The table lists the formation energy and Young's modulus of 8 crystals of space group P-3m1. All values were calculated with PBE in VASP.

```
crystal       formation energy (eV/atom)  Young's modulus (GPa)
CsKI2                            -1.6016                   11.4
Ba2NaLiPd2H6                     -0.4255                   35.2
MnCdS2                           -0.4670                   57.7
Mg2PbSe3                         -0.9817                   80.3
MgCd2Se2S                        -0.7230                   85.3
ScGaInN3                         -0.4975                  247.0
Al3Rh2Ir                         -1.0386                  255.8
Sc2GaN3                          -1.2496                  264.9
```

Compare the Young's modulus with the formation energy. No clear pattern appears. The formation energy ranges from -1.6016 eV/atom for CsKI2 to -0.4255 eV/atom for Ba2NaLiPd2H6.